The table below lists the mean nearest-neighbour distance and density of 15 crystals of space group P6_3/mmc, calculated with PBEsol in VASP 6.6.1.

| crystal | mean nearest-neighbour distance (Å) | density (g/cm³) |
|---|---|---|
| AgAu2 | 2.704 | 16.2 |
| Au2Ge | 2.730 | 14.7 |
| MnRuGe | 2.479 | 9.6 |
| MnFeGe | 2.413 | 8.3 |
| PdSb | 2.626 | 7.9 |
| AlMo4C3 | 2.199 | 7.8 |
| ScFe2 | 2.543 | 6.5 |
| GaInGe | 2.762 | 6.5 |
| Ti2AlSn | 2.855 | 5.6 |
| CsCuI3 | 2.987 | 5.5 |
| ScCrC2 | 1.859 | 5.0 |
| RbInS2 | 2.807 | 4.4 |
| ZrSi | 2.625 | 4.1 |
| Al3Cu | 2.728 | 4.1 |
| AlCN2 | 1.467 | 3.1 |

Within this set, the mean nearest-neighbour distance shows no evident dependence on the density. AgAu2 shows the highest density, 16.2 g/cm³, whereas AlCN2 shows the lowest, 3.1 g/cm³. The mean density is 9.8 g/cm³ among the 4 crystals that contain germanium and 6.4 g/cm³ among those that do not.